Point defects in crystals that contain chromium: computed maximum gap near the Fermi level, substitution energy and maximum atomic spin moment

The table below lists maximum gap near the Fermi level, substitution energy and maximum atomic spin moment for 6 point defects in crystals that contain chromium, all calculated with PBE in VASP.

| crystal | crystal structure | defect | max. gap near the Fermi level (eV) | substitution energy (eV) | max. spin moment of an atom (μB) |
|---|---|---|---|---|---|
| CrAgSeS | R3m | P-doped, cell of 28 atoms | 0.65 | 0.72 | 2.907 |
| ZnCr2O4 | I4_1/amd | N-doped, cell of 28 atoms | 0.96 | 3.29 | 2.754 |
| NaCrSe2 | R-3m | Ti-doped, cell of 28 atoms | 0.75 | −1.19 | 3.038 |
| ZnCr2S4 | spinel | Mg-doped, cell of 28 atoms | 0.33 | −1.11 | 2.905 |
| CrF3 | R-3c | H-doped, cell of 32 atoms | 0.70 | 4.14 | 2.844 |
| LiCrO2 | C2/m | F-doped, cell of 32 atoms | 0.75 | 1.01 | 2.977 |

The largest maximum atomic spin moment in the table belongs to Ti-doped NaCrSe2, at 3.038 μB, and the smallest to N-doped ZnCr2O4, at 2.754 μB. In most cases a larger maximum atomic spin moment goes along with a lower substitution energy. F-doped LiCrO2 goes against this: its maximum atomic spin moment is larger than that of Mg-doped ZnCr2S4 (2.977 μB against 2.905 μB), yet its substitution energy is higher (1.01 eV against −1.11 eV).